Table of elastic constant C44 and maximum zone-centre phonon frequency without LO shift for crystals of space group R3m

We calculated the elastic constant C44 and maximum zone-centre phonon frequency without LO shift of 15 crystals of space group R3m with PBE in VASP. The table collects the results.

```
crystal	C44 (GPa)	max. phonon at Γ, no LO shift (cm⁻¹)
HgCdSe2	12.4	169
NaAsSeS	22.1	255
CaMgTeSe	28.9	257
Mg2Zn2HgTe5	12.5	274
In5Sb2As2P	20.1	286
CsScPBr	13.8	286
BaSrSO	32.5	298
AlGaIn2Sb4	20.5	301
Mg4CdSe5	13.9	314
Ga4SbAsP2	34.9	343
Al2Ga2SbAs3	32.1	357
Al2PN	53.1	628
AlInO3	101.7	631
Al4P3N	42.4	668
Sc2AlGaN4	108.3	688
```

As a tendency, a higher maximum zone-centre phonon frequency without LO shift is found together with a higher elastic constant C44. CaMgTeSe runs against this tendency: its elastic constant C44 is higher than that of Mg4CdSe5 (28.9 GPa vs. 13.9 GPa), but its maximum zone-centre phonon frequency without LO shift is lower (257 cm⁻¹ vs. 314 cm⁻¹).

Likewise, NaAsSeS has a higher elastic constant C44 than CsScPBr (22.1 GPa vs. 13.8 GPa) but a lower maximum zone-centre phonon frequency without LO shift (255 cm⁻¹ vs. 286 cm⁻¹). In the table, the highest elastic constant C44 belongs to Sc2AlGaN4 (108.3 GPa) and the lowest elastic constant C44 to HgCdSe2 (12.4 GPa). For the 3 crystals that contain nitrogen, the mean elastic constant C44 is 67.9 GPa, compared with 28.8 GPa for the rest.